Computed with PBEsol (SIESTA 5.4.2): volume per atom and density for 9 crystals of space group R3m that contain arsenic. Mean atomic masses are from the formulas, not from the runs.

| crystal | volume per atom (Å³) | mean atomic mass (u) | density (g/cm³) |
|---|---|---|---|
| InB4As5 | 16.6 | 53.3 | 5.340 |
| BiAs7 | 24.0 | 91.7 | 6.345 |
| AlGa3InAs5 | 24.4 | 72.6 | 4.947 |
| Ga2SbAs | 26.1 | 84.0 | 5.354 |
| Al2SbAs | 26.3 | 62.7 | 3.963 |
| MgSnAs2 | 28.2 | 73.2 | 4.319 |
| Tl3AsSe3 | 28.7 | 132.1 | 7.634 |
| AlIn6Sb3As4 | 30.6 | 98.6 | 5.345 |
| In2SbAs | 31.7 | 106.6 | 5.578 |

The volume per atom ranges from 16.6 Å³ for InB4As5 to 31.7 Å³ for In2SbAs. A higher mean atomic mass usually goes with a larger volume per atom.

One exception is BiAs7. Its mean atomic mass is higher than that of Al2SbAs (91.7 u vs 62.7 u), but its volume per atom is smaller (24.0 Å³ vs 26.3 Å³). Down the group, the volume per atom is not monotonic (Al2SbAs 26.3 Å³, Ga2SbAs 26.1 Å³, In2SbAs 31.7 Å³). The volume per atom averages 28.7 Å³ over the 4 crystals that contain antimony and 24.4 Å³ over the rest.